For 9 crystals of space group P6_3mc, the minimum optical phonon frequency, elastic constant C44, lattice parameter a and bulk modulus were computed with PBE using the unnamed code, and the results are given in the table.

| crystal | min. optical phonon at Γ (cm⁻¹) | C44 (GPa) | a (Å) | bulk modulus (GPa) |
|---|---|---|---|---|
| ZrSiC2 | 46.4 | 20.5 | 3.377 | 156.64 |
| TaC | 49.2 | 75.1 | 3.429 | 222.60 |
| ScGa2N3 | 52.9 | 51.5 | 3.317 | 154.41 |
| ScNbInC | 60.0 | 75.6 | 3.249 | 119.25 |
| HfTiSbP | 78.2 | 111.3 | 3.729 | 116.53 |
| MoSiC2 | 79.4 | 77.2 | 3.113 | 211.42 |
| SiSnC2 | 83.7 | 91.8 | 3.342 | 158.38 |
| NbSiC2 | 84.2 | 64.4 | 3.224 | 189.80 |
| TiNbAlC | 86.0 | 124.8 | 3.078 | 158.90 |

- At 124.8 GPa, TiNbAlC has the highest elastic constant C44 in the table, and ZrSiC2, at 20.5 GPa, has the lowest.
- As a rule, though with some exceptions, the elastic constant C44 is higher for crystals whose minimum optical phonon frequency is higher.
- Against this tendency, the elastic constant C44 of NbSiC2 is lower than that of HfTiSbP, 64.4 GPa as opposed to 111.3 GPa, even though NbSiC2 has the higher minimum optical phonon frequency of the two (84.2 cm⁻¹ as opposed to 78.2 cm⁻¹).